### Volume per atom, density of states near the Fermi level and maximum zone-centre phonon frequency without LO shift for crystals that contain copper

The table below lists the volume per atom, density of states near the Fermi level and maximum zone-centre phonon frequency without LO shift of 9 crystals that contain copper, calculated with LDA in SIESTA 5.4.2.

| crystal | structure | volume per atom (Å³) | DOS within 0.2 eV of the Fermi level (states/eV per atom) | max. phonon at Γ, no LO shift (cm⁻¹) |
|---|---|---|---|---|
| CuPbTe2 | P4/mmm | 26.660 | 0.6 | 165.98 |
| Al2CoCu | P4/mmm | 11.633 | 0.5 | 382.54 |
| CuAg2Sn | Pmm2 | 16.479 | 0.3 | 199.65 |
| Cu2O | antifluorite | 10.445 | 1.2 | 141.64 |
| Cu2SeI2 | Pmmm | 28.972 | 0.9 | 243.34 |
| CuS | NiAs type | 13.902 | 0.7 | 292.13 |
| Mg2Cu | antifluorite | 19.251 | 0.4 | 241.03 |
| NbCu | CsCl type | 14.334 | 0.7 | 172.91 |
| NiCuPdSn | Pmmm | 13.635 | 0.4 | 242.43 |

The density of states near the Fermi level and the maximum zone-centre phonon frequency without LO shift vary largely independently of each other in these data. At the upper end of the maximum zone-centre phonon frequency without LO shift values is Al2CoCu with 382.54 cm⁻¹. At the lower end is Cu2O with 141.64 cm⁻¹.

With LDA, the calculated volumes are usually a little too small, which makes the densities a little too high.